## Distance to the site's neighbours and change in volume per atom of point defects in crystals that contain nitrogen

Calculations with PBEsol in the unnamed plane-wave code gave the distance to the site's neighbours and change in volume per atom of 14 point defects in crystals that contain nitrogen, which are collected in the table.

```
crystal,crystal structure,defect,mean distance to neighbours (Å),change in volume (%)
TiNb2N3,Cmcm,12.5% Hf,2.204,0.81
YZrN2,R-3m,"Ti-doped, cell of 28 atoms",2.232,-1.35
Sn3N4,P31c,"C-doped, cell of 28 atoms",2.104,0.51
NiCN2,Cmcm,"As-doped, cell of 32 atoms",1.760,5.16
Si5GeN8,Pm,10% Ga,1.861,2.29
HfN,rock salt,3.7% Cd,2.323,0.53
AlGa7N8,P3m1,14.3% Mg,2.051,1.83
NbN,I4_1md,"Ti-doped, cell of 36 atoms",2.203,-0.70
Nb4N3,I4/mmm,"C-doped, cell of 35 atoms",2.160,0.43
Sc3InN,Pm-3m,"P-doped, cell of 40 atoms",2.388,3.69
Si3Ge3N8,C2,"Sb-doped, cell of 28 atoms",2.058,3.39
Mg3BN3,P6_3/mmc,16.7% Ge,1.776,2.01
Al2Ga4P5N,C2,25% Ge,2.314,1.25
AlN,zinc blende,"Se-doped, cell of 54 atoms",2.272,2.93
```

The distance to the site's neighbours ranges from 1.760 Å for As-doped NiCN2 to 2.388 Å for P-doped Sc3InN. Within this set, the distance to the site's neighbours gives no clear indication of the change in volume per atom. As-doped NiCN2 and Mg3BN3 with 16.7% Ge have nearly the same distance to the site's neighbours (1.760 Å and 1.776 Å) but clearly different values of change in volume per atom (5.16 % and 2.01 %).